In ABINIT, with PBE, the maximum gap near the Fermi level and defect formation energy were calculated for 6 point defects in crystals that contain silver, and the table reports the results.

| crystal | crystal structure | defect | max. gap near the Fermi level (eV) | defect formation energy (eV) |
|---|---|---|---|---|
| AgGaS2 | I-42d | Ga vacancy, cell of 31 atoms | 1.05 | 4.27 |
| Ag4Br3Cl | Pm-3m | Br vacancy, cell of 31 atoms | 1.19 | 1.61 |
| AgCl | rock salt | O interstitial, cell of 33 atoms | 0.90 | 1.41 |
| Cs2InAgBr6 | Fm-3m | H interstitial, cell of 31 atoms | 0.56 | 0.85 |
| AgBr | rock salt | Ag vacancy, cell of 31 atoms | 0.83 | 0.28 |
| Li2AlAgN2 | Pmn2_1 | Ag vacancy, cell of 23 atoms | 0.52 | −0.83 |

The defect formation energy ranges from −0.83 eV for the Ag vacancy in Li2AlAgN2 to 4.27 eV for the Ga vacancy in AgGaS2. In general, a larger maximum gap near the Fermi level goes with a higher defect formation energy in this table. An exception is the Br vacancy in Ag4Br3Cl against the Ga vacancy in AgGaS2: the Br vacancy in Ag4Br3Cl has the larger maximum gap near the Fermi level of the two (1.19 eV against 1.05 eV), yet its defect formation energy of 1.61 eV is lower than that of the Ga vacancy in AgGaS2 (4.27 eV).

All defects are taken as neutral, with energies referred to atoms exchanged with the pure elements.